# Crystals that contain molybdenum, Fermi velocities

I calculated the Fermi velocities of 8 crystals that contain molybdenum with PBEsol, using PySCF, and collected the results in the table below. The column with the mean atomic mass comes from the formulas, not from the calculations.

```
crystal  structure  mean Fermi velocity (×10⁵ m/s)  mean atomic mass (u)
NbWMo         P3m1                             7.8                 124.2
MoN      NiAs type                             7.2                  55.0
TaMo          Cmmm                             7.0                 138.4
WMo      CsCl type                             6.4                 139.9
MoP      NiAs type                             6.2                  63.5
RuMo          R-3m                             5.5                  98.5
RuMo       WC type                             5.1                  98.5
WMoGe2       P-3m1                             3.6                 106.3
```

In this table I see no clear relation between the mean atomic mass and the Fermi velocity. Of all the crystals here, NbWMo has the highest Fermi velocity (7.8 ×10⁵ m/s) and WMoGe2 the lowest Fermi velocity (3.6 ×10⁵ m/s).